On the maximum shift of a host atom and outward shift of the neighbours of point defects in crystals that contain indium

The 18 point defects in crystals that contain indium in the following table are characterised by their maximum shift of a host atom and outward shift of the neighbours, each value being the result of a calculation with PBE in VASP 6.6.1.

```
crystal     crystal structure                                                       defect  max. shift of a host atom (Å)  mean outward shift of neighbours (Å)
Al2InAs2P                Imm2           Al-on-As antisite (next to 4 Al), cell of 30 atoms                            0.1                                 0.090
Ga3InAsP3                P3m1                           P-on-As antisite, cell of 32 atoms                            0.1                                -0.059
Al2InBP4                 P3m1                   Al vacancy (site 1 of 2), cell of 31 atoms                            0.3                                -0.186
InSb              zinc blende                          Sb-on-In antisite, cell of 32 atoms                            0.1                                 0.079
GaInSb2                   R3m  Ga-on-Sb antisite (next to 1 Ga and 3 In), cell of 28 atoms                            0.2                                -0.159
InPt5P                 P4/mmm                                  P vacancy, cell of 27 atoms                            0.1                                -0.036
InP                  wurtzite                           P-on-In antisite, cell of 36 atoms                            0.2                                -0.150
In2Ag4SnSb               Pmm2                                 Sn vacancy, cell of 31 atoms                            1.4                                -0.353
In5SbAsP3                 R3m             As-on-P antisite (site 2 of 3), cell of 30 atoms                            0.1                                 0.064
In6Sb2AsP3               P3m1            Sb-on-In antisite (site 6 of 6), cell of 36 atoms                            0.2                                 0.113
AlIn5P6                 P-4m2                   In vacancy (site 3 of 3), cell of 23 atoms                            0.1                                -0.105
NaInSO                   Pmm2                                  O vacancy, cell of 31 atoms                            0.3                                 0.082
InNi3Bi                 P-6m2                                 In vacancy, cell of 29 atoms                            0.2                                 0.095
Ga3In3As5P               P3m1            Ga-on-In antisite (site 1 of 3), cell of 36 atoms                            0.1                                -0.137
LaIn3              Cu3Au type                          La-on-In antisite, cell of 32 atoms                            0.1                                 0.054
Al4GaInN6                P3m1                    N vacancy (site 6 of 6), cell of 35 atoms                            0.2                                -0.006
GaInSbAs                   Pm         As vacancy (next to 3 Ga and 1 In), cell of 31 atoms                            1.3                                -0.111
GaIn3O6                    R3                                 Ga vacancy, cell of 39 atoms                            0.3                                 0.218
```

The outward shift of the neighbours and the maximum shift of a host atom of these crystals do not appear to be related in any clear way. Among these crystals the outward shift of the neighbours is largest for the Ga vacancy in GaIn3O6, at 0.218 Å, and smallest for the Sn vacancy in In2Ag4SnSb, at -0.353 Å.